The table summarizes PBEsol results from Quantum ESPRESSO for the defect formation energy and gap between filled and empty levels of 15 point defects in crystals that contain zinc.

```
crystal	crystal structure	defect	defect formation energy (eV)	gap between filled and empty levels (eV)
Mg4ZnO5	R-3m	Li interstitial, cell of 41 atoms	3.35	0.000
ZnSiO3	R32	Si-on-Zn antisite, cell of 40 atoms	1.77	1.545
InGaZnO4	R3m	Li interstitial, cell of 29 atoms	-0.08	0.000
ZnGaTlO4	R3m	Tl vacancy, cell of 27 atoms	6.21	0.000
Zn4Cd2Te3Se3	P3m1	Zn vacancy (site 1 of 4), cell of 35 atoms	2.15	0.000
MgZn3Se2S2	Amm2	Se-on-Mg antisite, cell of 32 atoms	4.24	0.926
MgZnGe2O6	R3	Mg interstitial, cell of 41 atoms	1.95	0.614
MgZnCdO3	P3m1	Zn-on-Mg antisite (site 1 of 2), cell of 36 atoms	2.36	0.179
Zn4SiGeO8	I-4	Ge-on-Zn antisite, cell of 28 atoms	1.86	1.368
Mg3ZnO4	Pm	O vacancy (site 3 of 4), cell of 31 atoms	6.14	1.797
MgZnRh4O8	F-43m	O vacancy (next to 3 Rh and 1 Zn), cell of 27 atoms	2.86	0.641
Mg2Zn2SeS3	P3m1	Se vacancy, cell of 31 atoms	3.62	1.425
ZnHgSeS	P3m1	Zn vacancy (next to 3 S and 1 Se), cell of 31 atoms	2.90	0.000
Zn2BeS3	P3m1	Zn vacancy (site 1 of 2), cell of 23 atoms	3.79	0.000
LiNbZnO4	P4_122	Li-on-Nb antisite, cell of 28 atoms	11.69	0.000
```

No obvious connection between the gap between filled and empty levels and the defect formation energy emerges from these values.

All defects considered here are neutral. Their energies are for atoms exchanged with the pure elements.